The following 12 crystals of space group R32 were calculated with PBEsol in GPAW, and the table gives their density of states near the Fermi level, mean nearest-neighbour distance and formation energy. Mean atomic masses follow from the formula of each crystal and are not results of the calculations.

```json
[
  {"crystal": "Pb5P", "mean atomic mass (u)": 177.8, "DOS within 0.2 eV of the Fermi level (states/eV per atom)": 0.52, "mean nearest-neighbour distance (Å)": 3.346, "formation energy (eV/atom)": 0.1628},
  {"crystal": "PtRu2", "mean atomic mass (u)": 132.4, "DOS within 0.2 eV of the Fermi level (states/eV per atom)": 1.07, "mean nearest-neighbour distance (Å)": 2.676, "formation energy (eV/atom)": 0.0614},
  {"crystal": "Ta3Nb3Ge2", "mean atomic mass (u)": 120.9, "DOS within 0.2 eV of the Fermi level (states/eV per atom)": 1.21, "mean nearest-neighbour distance (Å)": 2.629, "formation energy (eV/atom)": -0.2706},
  {"crystal": "Cd5Sn", "mean atomic mass (u)": 113.5, "DOS within 0.2 eV of the Fermi level (states/eV per atom)": 0.40, "mean nearest-neighbour distance (Å)": 3.039, "formation energy (eV/atom)": 0.0597},
  {"crystal": "Ag5Sn", "mean atomic mass (u)": 109.7, "DOS within 0.2 eV of the Fermi level (states/eV per atom)": 0.27, "mean nearest-neighbour distance (Å)": 2.903, "formation energy (eV/atom)": -0.0372},
  {"crystal": "Hf3Nb3Si2", "mean atomic mass (u)": 108.8, "DOS within 0.2 eV of the Fermi level (states/eV per atom)": 1.22, "mean nearest-neighbour distance (Å)": 2.662, "formation energy (eV/atom)": -0.3225},
  {"crystal": "Nb3Al2Mo3", "mean atomic mass (u)": 77.6, "DOS within 0.2 eV of the Fermi level (states/eV per atom)": 0.95, "mean nearest-neighbour distance (Å)": 2.584, "formation energy (eV/atom)": -0.2291},
  {"crystal": "Ni3Se2", "mean atomic mass (u)": 66.8, "DOS within 0.2 eV of the Fermi level (states/eV per atom)": 0.41, "mean nearest-neighbour distance (Å)": 2.338, "formation energy (eV/atom)": -0.3012},
  {"crystal": "Nb3Cr3Si2", "mean atomic mass (u)": 61.4, "DOS within 0.2 eV of the Fermi level (states/eV per atom)": 0.52, "mean nearest-neighbour distance (Å)": 2.452, "formation energy (eV/atom)": -0.3459},
  {"crystal": "Al2SnPbO6", "mean atomic mass (u)": 47.6, "DOS within 0.2 eV of the Fermi level (states/eV per atom)": 0.08, "mean nearest-neighbour distance (Å)": 1.978, "formation energy (eV/atom)": -2.0431},
  {"crystal": "SrHfFe2O6", "mean atomic mass (u)": 47.4, "DOS within 0.2 eV of the Fermi level (states/eV per atom)": 0.41, "mean nearest-neighbour distance (Å)": 1.991, "formation energy (eV/atom)": -2.1273},
  {"crystal": "BaNbAl2O6", "mean atomic mass (u)": 38.0, "DOS within 0.2 eV of the Fermi level (states/eV per atom)": 0.52, "mean nearest-neighbour distance (Å)": 1.977, "formation energy (eV/atom)": -2.5641}
]
```

- At the upper end of the mean nearest-neighbour distance range is Pb5P with 3.346 Å. At the lower end is BaNbAl2O6 with 1.977 Å.
- In general, the mean nearest-neighbour distance is larger where the mean atomic mass is higher. The relation is a tendency, not a rule.
- A counterexample is PtRu2 against Cd5Sn: its mean atomic mass is higher (132.4 u against 113.5 u), but its mean nearest-neighbour distance of 2.676 Å is smaller than the 3.039 Å of Cd5Sn.